# Computed bulk modulus and longitudinal speed of sound for crystals that contain indium

The bulk modulus and longitudinal speed of sound shown here for 11 crystals that contain indium were not measured but calculated, with PET-OMat-S+D3(BJ) as implemented in UPET 0.3.1.

<table>
<tr><th>crystal</th><th>bulk modulus (GPa)</th><th>longitudinal speed of sound (km/s)</th></tr>
<tr><td>Sc7InN8 (P2/m)</td><td>201.3</td><td>8.95</td></tr>
<tr><td>Sc6GaIn2N9 (P-31m)</td><td>197.9</td><td>7.95</td></tr>
<tr><td>GaIn2N3 (Immm)</td><td>179.2</td><td>6.29</td></tr>
<tr><td>Al2Ga9InN12 (P31m)</td><td>175.0</td><td>7.46</td></tr>
<tr><td>InN (zinc blende)</td><td>126.2</td><td>5.41</td></tr>
<tr><td>InP (R-3m)</td><td>58.5</td><td>4.56</td></tr>
<tr><td>InAs (zinc blende)</td><td>54.0</td><td>4.00</td></tr>
<tr><td>LaInSe3 (Pnma)</td><td>53.4</td><td>3.57</td></tr>
<tr><td>GaIn3Sb4 (P-43m)</td><td>43.7</td><td>3.50</td></tr>
<tr><td>In3BiS6 (P2_1/m)</td><td>40.2</td><td>3.54</td></tr>
<tr><td>K2AlInTe4 (I-42m)</td><td>21.4</td><td>2.85</td></tr>
</table>

In most cases, a higher longitudinal speed of sound was accompanied by a higher bulk modulus. This did not hold for Al2Ga9InN12 and GaIn2N3. The longitudinal speed of sound of Al2Ga9InN12, 7.46 km/s, exceeded that of GaIn2N3, 6.29 km/s, but the bulk modulus of Al2Ga9InN12 was lower, at 175.0 GPa against 179.2 GPa. The longitudinal speed of sound was highest for Sc7InN8, at 8.95 km/s, and lowest for K2AlInTe4, at 2.85 km/s. The 5 crystals that contain nitrogen had a mean longitudinal speed of sound of 7.21 km/s, against 3.67 km/s for the others.